**Calculated density and band gap of crystals that contain antimony**

For 15 crystals that contain antimony, the density and band gap given here were calculated with PBE+D3(BJ), using the unnamed code.

| crystal | structure | density (g/cm³) | band gap (eV) |
|---|---|---|---|
| Sb3AsTe2Se3S | Cm | 5.92 | 0.215 |
| ScSbTe3 | P2/m | 6.04 | 0.160 |
| BiSbTe2 | P3m1 | 7.51 | 0.000 |
| Sb2Te2Se | R-3m | 6.46 | 0.000 |
| Sb2Se3 | C2/m | 6.09 | 0.167 |
| Sb4Te3Se3 | Cm | 6.32 | 0.149 |
| Al2SbBr | Cm | 3.82 | 0.402 |
| Y2Bi2SbCl | P3m1 | 6.70 | 0.000 |
| BiSb3Te3S3 | R3m | 6.29 | 0.316 |
| Sb2O3 | Fdd2 | 4.83 | 2.835 |
| NbSbC2 | R3m | 5.53 | 0.328 |
| CdPtSb3 | I4mm | 9.79 | 0.000 |
| NbSbTe4 | P-6m2 | 7.24 | 0.000 |
| BiSb3Te5Se | R3m | 6.91 | 0.149 |
| Bi3SbTe6 | Pm | 7.57 | 0.187 |

For most pairs of crystals in the table, the one with the larger band gap has the lower density. An exception is Bi3SbTe6 compared with Sb2Te2Se: its band gap is larger, 0.187 eV against 0.000 eV, yet its density, 7.57 g/cm³, is higher than the 6.46 g/cm³ of Sb2Te2Se.